### Table of elastic constant C44, shear modulus and lattice parameter a for crystals of space group Fd-3m

For 6 crystals of space group Fd-3m, the elastic constant C44, shear modulus and lattice parameter a were calculated at the SevenNet-l3i5+D3(BJ) level using SevenNet. The results are collected in the following table.

```
crystal  C44 (GPa)  shear modulus (GPa)  a (Å)
Si3N4          329                  248   7.74
Sn3N4           98                   78   9.08
Hf3N4           87                   64   9.01
Bi2O3           24                   20  11.17
As2O3           11                    9  11.04
P2O3             6                    4  11.12
```

Sorting the crystals by elastic constant C44 gives exactly the same order as sorting them by shear modulus. The shear modulus ranges from 4 GPa for P2O3 to 248 GPa for Si3N4.